Using UPET with PET-OMAD-S, we calculated the lattice parameter c, density and basal-plane lattice thermal conductivity at 300 K of 6 crystals of space group I4_1/a. The table summarizes the values.

```
crystal   c (Å)  density (g/cm³)  basal-plane lattice thermal conductivity at 300 K (W/(m K))
LuVO4    10.963              7.1                                                          1.9
BaWO4    12.568              6.4                                                          2.2
SrWO4    11.830              6.4                                                          2.4
CaWO4    11.258              6.2                                                          2.2
YVO4     11.126              4.9                                                          7.2
ScVO4    10.545              4.3                                                          5.6
```

Of the crystals in the table, YVO4 has the highest basal-plane lattice thermal conductivity at 300 K, at 7.2 W/(m K), and LuVO4 has the lowest, at 1.9 W/(m K). The basal-plane lattice thermal conductivity at 300 K and the density mostly move in opposite directions. A crystal with a higher basal-plane lattice thermal conductivity at 300 K usually has a lower density. One exception: SrWO4 has a higher basal-plane lattice thermal conductivity at 300 K than CaWO4 (2.4 W/(m K) against 2.2 W/(m K)), while the density of SrWO4 is higher (6.4 g/cm³ against 6.2 g/cm³).